# Table of formation energy, density of states near the Fermi level and volume per atom for crystals that contain barium

I calculated the formation energy, density of states near the Fermi level and volume per atom of 7 crystals that contain barium with r2SCAN, using VASP 6.6.1, and collected the results in the table below.

| crystal | structure | formation energy (eV/atom) | DOS within 0.2 eV of the Fermi level (states/eV per atom) | volume per atom (Å³) |
|---|---|---|---|---|
| BaAl2PbO6 | P4/mmm | -2.42 | 0.465 | 11.16 |
| Ba2TaIrO6 | P4/mmm | -2.62 | 0.137 | 13.56 |
| Ba2FePbO6 | Fm-3m | -2.07 | 0.126 | 13.90 |
| BaSrPb2O6 | P4mm | -1.89 | 0.191 | 15.59 |
| Ba2NbBiO6 | P4/mmm | -2.60 | 0.118 | 15.82 |
| BaAg5 | P6/mmm | -0.17 | 0.501 | 22.74 |
| Ba3LiN | P6_3/mmc | -0.39 | 0.722 | 40.88 |

On the whole, a higher formation energy goes with a higher density of states near the Fermi level in this table. Against this tendency, the density of states near the Fermi level of Ba2FePbO6 (0.126 states/eV per atom) is lower than that of BaAl2PbO6 (0.465 states/eV per atom), although Ba2FePbO6 has a higher formation energy (-2.07 eV/atom against -2.42 eV/atom). Of all the crystals here, Ba3LiN has the highest density of states near the Fermi level (0.722 states/eV per atom) and Ba2NbBiO6 the lowest density of states near the Fermi level (0.118 states/eV per atom).